For this exercise we took 14 films that contain tin and calculated their mean nearest-neighbour distance and surface energy with PBEsol, using SIESTA. The results are in the table.

| crystal | crystal structure | film | mean nearest-neighbour distance (Å) | surface energy (J/m²) |
|---|---|---|---|---|
| Pt2SiSn(100) | Pmn2_1 | 7.2 Å | 2.45 | 1.5 |
| CoCuSn2(10-10) | P-3m1 | 6.9 Å | 2.50 | 1.4 |
| CoPdSn2(10-10) | P-3m1 | 6.8 Å | 2.54 | 1.4 |
| Cu3Sn(100) | Pmmn | 6.5 Å | 2.60 | 1.4 |
| CuAuSn2(10-10) | P-3m1 | 11.0 Å | 2.65 | 1.0 |
| Li3ZnSn(11-20) | R3m | 4.6 Å | 2.67 | 0.8 |
| PtSn4(110) | Ccce | 5.6 Å | 2.69 | 0.7 |
| AuSn4(001) | Ccce | 6.7 Å | 2.72 | 0.7 |
| CdSnTeSe(11-20) | R3m | 6.4 Å | 2.75 | 0.4 |
| AuSn(10-10) | NiAs type | 3.8 Å | 2.78 | 0.8 |
| WSn2(0001) | P6_222 | 7.5 Å | 2.81 | 1.2 |
| GeSn(10-10) | NiAs type | 6.7 Å | 2.87 | 0.6 |
| Sn4Pb(100) | I-4m2 | 4.7 Å | 2.99 | 0.5 |
| In2Sn(010) | C2/m | 8.4 Å | 3.15 | 0.6 |

- As a rule, a higher surface energy went along with a smaller mean nearest-neighbour distance in this table. The rule was a tendency, and it had exceptions.
- The trend breaks for WSn2(0001) and PtSn4(110). Although the surface energy of WSn2(0001) is higher (1.2 J/m², compared with 0.7 J/m² for PtSn4(110)), the mean nearest-neighbour distance of WSn2(0001) is larger (2.81 Å, compared with 2.69 Å).
- GeSn(10-10) was also an exception: its surface energy was higher than that of CdSnTeSe(11-20) (0.6 J/m² against 0.4 J/m²), yet its mean nearest-neighbour distance was larger (2.87 Å against 2.75 Å).
- The mean nearest-neighbour distance was largest for In2Sn(010) at 3.15 Å and smallest for Pt2SiSn(100) at 2.45 Å.